We now look at 6 crystals of space group P6_3mc that contain sulfur. Their density and lattice parameter a, as given below, come from PET-OMAD-S+D3(BJ) calculations carried out in UPET 0.3.1. Unlike the other columns, the mean atomic mass needs no calculation of the crystal. The formula fixes it.

```
crystal	mean atomic mass (u)	density (g/cm³)	a (Å)
MgS	28.18	2.14	3.9667
Al2SeS	41.25	3.12	3.5986
Zn2In2S5	57.86	4.59	3.8159
MoSeS	68.99	6.58	3.1708
ZnHgS2	82.52	6.40	3.9014
WSeS	98.29	9.27	3.1764
```

Among these crystals, WSeS has the highest density, at 9.27 g/cm³, and MgS the lowest density, at 2.14 g/cm³. There is a general tendency for the mean atomic mass to be higher in crystals whose density is higher. An exception appears with MoSeS and ZnHgS2. The mean atomic mass of MoSeS is lower (68.99 u, against 82.52 u for ZnHgS2), even though MoSeS has the higher density (6.58 g/cm³, against 6.40 g/cm³). We can write the density as the mean atomic mass divided by the volume per atom. For masses in u and volumes in Å³, this quotient times 1.6605 is the density in g/cm³.